# Volume per atom, density of states near the Fermi level and formation energy of crystals of space group Cmmm that contain boron

This table gives 17 crystals of space group Cmmm that contain boron and their volume per atom, density of states near the Fermi level and formation energy. All values come from PBEsol calculations run in VASP 6.6.1.

| crystal | volume per atom (Å³) | DOS within 0.2 eV of the Fermi level (states/eV per atom) | formation energy (eV/atom) |
|---|---|---|---|
| FeWMoB2 | 10.25 | 0.5 | −0.4700 |
| Mn2AlB2 | 8.84 | 0.5 | −0.5367 |
| MgMn2B2 | 9.69 | 0.6 | −0.3449 |
| AlInCo4B4 | 9.48 | 0.6 | −0.2640 |
| Mn2GaB2 | 8.94 | 0.6 | −0.3824 |
| V4AlGaB4 | 10.01 | 0.9 | −0.6002 |
| Mn2InB2 | 10.19 | 0.7 | −0.2409 |
| AlFe2B2 | 8.90 | 0.5 | −0.4590 |
| RuWMoB2 | 10.92 | 0.7 | −0.3165 |
| Mg2TiB6 | 9.02 | 0.2 | −0.4222 |
| MnWMoB2 | 10.38 | 0.5 | −0.4886 |
| AlMo2B2 | 10.95 | 0.4 | −0.4990 |
| LuMg2B6 | 10.02 | 0.2 | −0.3493 |
| Cr2AlB2 | 9.24 | 0.5 | −0.5098 |
| CoWMoB2 | 10.14 | 0.7 | −0.4529 |
| AlRe2B2 | 10.56 | 0.3 | −0.2359 |
| Hf2AlB2 | 12.95 | 0.3 | −0.7523 |

Among these crystals, the volume per atom is largest for Hf2AlB2 and smallest for Mn2AlB2. The values are 12.95 Å³ and 8.84 Å³. The density of states near the Fermi level does not follow the volume per atom in any clear way here.